A table of formation energy and density of states near the Fermi level for crystals of space group P4/mmm that contain carbon

The table below lists the formation energy and density of states near the Fermi level of 9 crystals of space group P4/mmm that contain carbon, calculated with r2SCAN in GPAW.

```
crystal	formation energy (eV/atom)	DOS within 0.2 eV of the Fermi level (states/eV per atom)
ZrTiC2	-0.9547	0.13
HfNbCN	-1.2013	0.34
TiVCN	-1.1957	0.52
ZrSiC2	0.1945	0.19
Ta2Nb2CN3	-0.9756	0.45
TiTaC2	-0.9503	0.28
Ti3GeSnC3	0.0648	0.23
TiNbC2	-0.8983	0.30
Ca2YPC	-0.5864	0.12
```

Start with the extremes: the formation energy is highest for ZrSiC2, at 0.1945 eV/atom, and lowest for HfNbCN, at -1.2013 eV/atom. In most cases a crystal with a higher density of states near the Fermi level than another has a lower formation energy.

Not every pair follows this. For ZrSiC2 and Ca2YPC the density of states near the Fermi level is 0.19 states/eV per atom and 0.12 states/eV per atom, and the formation energy is 0.1945 eV/atom and -0.5864 eV/atom, so ZrSiC2 has the higher density of states near the Fermi level but the higher formation energy. Ti3GeSnC3 and ZrTiC2 also break the trend. Of the two, Ti3GeSnC3 has the higher density of states near the Fermi level, 0.23 states/eV per atom compared with 0.13 states/eV per atom, yet its formation energy, 0.0648 eV/atom, is higher than that of ZrTiC2, -0.9547 eV/atom. Mean formation energy: -1.1242 eV/atom for the 3 crystals that contain nitrogen, -0.5217 eV/atom for all others.